Below, density of states near the Fermi level and mean nearest-neighbour distance for 8 films with (001) faces. All of it was calculated in GPAW at the PBE level.

```
crystal        crystal structure                     film  DOS within 0.2 eV of the Fermi level (states/eV per atom)  mean nearest-neighbour distance (Å)
RhSi(001)                 P2_1/c                    7.7 Å                                                        0.4                               2.4153
AlCu(001)                   Pmmn                   20.7 Å                                                        0.3                               2.5558
Ta4C5(001)                  I4/m                    6.6 Å                                                        0.3                               2.1324
Ta3Si5Ge(001)                  –  13 Å, Si at the surface                                                        0.6                               2.5758
WMo6(001)                   C2/m                   15.7 Å                                                        0.8                               2.6542
W2Mo3(001)                     –    8 Å, W at the surface                                                        1.3                               2.6634
HfTi4N5(001)                Immm                   15.3 Å                                                        0.5                               2.0864
Ta2Mo3(001)                    –   8 Å, Ta at the surface                                                        1.2                               2.7045
```

As the mean nearest-neighbour distance goes up, the density of states near the Fermi level mostly goes up with it. The trend fails for AlCu(001) and HfTi4N5(001). AlCu(001) leads in mean nearest-neighbour distance, 2.5558 Å to 2.0864 Å, and yet its density of states near the Fermi level of 0.3 states/eV per atom is lower than the 0.5 states/eV per atom of HfTi4N5(001). WMo6(001) and W2Mo3(001) match in mean nearest-neighbour distance, 2.6542 Å to 2.6634 Å, yet differ clearly in density of states near the Fermi level, 0.8 states/eV per atom to 1.3 states/eV per atom. The mean density of states near the Fermi level is 1.1 states/eV per atom for the 3 crystals that contain molybdenum and 0.4 states/eV per atom for all the others.